What follows is a table of 6 crystals of space group P6/mmm that contain gold. The minimum optical phonon frequency, mean nearest-neighbour distance and maximum zone-centre phonon frequency without LO shift given for each were calculated in UPET 0.3.1 with PET-OMat-S.

| crystal | min. optical phonon at Γ (cm⁻¹) | mean nearest-neighbour distance (Å) | max. phonon at Γ, no LO shift (cm⁻¹) |
|---|---|---|---|
| LaAu2 | 51.7 | 2.9551 | 125.0 |
| SrAu5 | 37.4 | 2.9244 | 159.6 |
| In2Ni3Au | 33.0 | 2.6223 | 230.4 |
| NaAu2 | 20.9 | 2.8203 | 156.4 |
| LiAu2 | -30.9 | 2.7448 | 168.8 |
| CaHfAu10 | -48.4 | 2.8378 | 220.4 |

The largest mean nearest-neighbour distance in the table belongs to LaAu2 (2.9551 Å), the smallest to In2Ni3Au (2.6223 Å). A larger mean nearest-neighbour distance mostly goes together with a lower maximum zone-centre phonon frequency without LO shift in this table, although some crystals depart from this. The tendency does not hold for SrAu5 and NaAu2. Here the crystal with the larger mean nearest-neighbour distance, SrAu5 (2.9244 Å against 2.8203 Å), has the higher maximum zone-centre phonon frequency without LO shift: 159.6 cm⁻¹ against 156.4 cm⁻¹. By convention, imaginary phonon frequencies are listed in the table as negative numbers. A structure with such a frequency is not stable in this form.